## Band gap and volume per atom across crystals of space group P-43m

So we have 9 crystals of space group P-43m. For each, the table shows the band gap and volume per atom, calculated with rSCAN. The code was GPAW.

\begin{tabular}{lrr}
\hline
crystal & band gap (eV) & volume per atom (Å³) \\
\hline
Al4As3P & 1.7 & 22.26 \\
Si4GeC3 & 0.0 & 12.68 \\
NaLi7O4 & 5.2 & 8.95 \\
Si7C & 0.0 & 17.27 \\
In4As3P & 0.3 & 27.61 \\
Ga4As3P & 1.2 & 22.29 \\
Zn4Se3S & 2.0 & 21.73 \\
Si5C3 & 0.0 & 12.51 \\
Ge3C5 & 1.3 & 10.18 \\
\hline
\end{tabular}

For the volume per atom, the two ends are In4As3P at 27.61 Å³ and NaLi7O4 at 8.95 Å³. The band gap doesn't tell you much about the volume per atom here. They aren't related in any clear way.